Computed outward shift of the neighbours, gap between filled and empty levels and maximum shift of a host atom of sulfur vacancies in crystals that contain sulfur

Here is a table of 13 sulfur vacancies in crystals that contain sulfur with their outward shift of the neighbours, gap between filled and empty levels and maximum shift of a host atom, all calculated with GFN1-xTB in tblite.

```
crystal    crystal structure                                                                               defect  mean outward shift of neighbours (Å)  gap between filled and empty levels (eV)  max. shift of a host atom (Å)
W2SeS3                  Pmm2                                            S vacancy (site 1 of 3), cell of 23 atoms                                 −0.06                                     0.273                           0.10
W5Se4S6                   Cm                                            S vacancy (site 5 of 6), cell of 29 atoms                                 −0.07                                     0.823                           0.14
WS2                 P6_3/mmc                  S vacancy, +2% biaxial strain in the (0001) plane, cell of 23 atoms                                 −0.06                                     0.237                           0.07
W3MoSe2S6                 Cm                                            S vacancy (site 5 of 6), cell of 35 atoms                                 −0.08                                     0.799                           0.18
MoS2                     R3m  S vacancy (site 2 of 2), +1.5% biaxial strain in the (0001) plane, cell of 35 atoms                                 −0.10                                     0.778                           0.20
WMoSeS3                 P3m1                                            S vacancy (site 2 of 6), cell of 35 atoms                                 −0.11                                     0.666                           0.14
Pt4SeS7                    –                                     S vacancy (site 3 of 3), sheet, cell of 35 atoms                                 −0.17                                     0.826                           0.21
WMoSe2S2               P-6m2                                                          S vacancy, cell of 23 atoms                                 −0.05                                     0.114                           0.07
W3MoSe5S3               P3m1                                            S vacancy (site 2 of 3), cell of 35 atoms                                 −0.12                                     0.515                           0.14
W3MoS8                  Pmm2                                            S vacancy (site 1 of 4), cell of 23 atoms                                 −0.06                                     0.252                           0.07
PtS2                       –                                                   S vacancy, sheet, cell of 35 atoms                                 −0.17                                     0.778                           0.21
W3MoSe3S5                 Cm                                            S vacancy (site 3 of 5), cell of 23 atoms                                 −0.06                                     0.188                           0.10
WMoS4                  P-3m1                                            S vacancy (site 1 of 4), cell of 47 atoms                                 −0.06                                     0.119                           0.07
```

On the whole, the gap between filled and empty levels rises along with the maximum shift of a host atom: where the maximum shift of a host atom is larger, the gap between filled and empty levels is usually larger too. An example that does not fit is the S vacancy in MoS2 against the S vacancy in W5Se4S6: 0.20 Å against 0.14 Å in maximum shift of a host atom, but 0.778 eV against 0.823 eV in gap between filled and empty levels, so the gap between filled and empty levels of the S vacancy in MoS2 is smaller. Of all the entries, the S vacancy in Pt4SeS7 comes out with the largest gap between filled and empty levels (0.826 eV) and the S vacancy in WMoSe2S2 with the smallest (0.114 eV).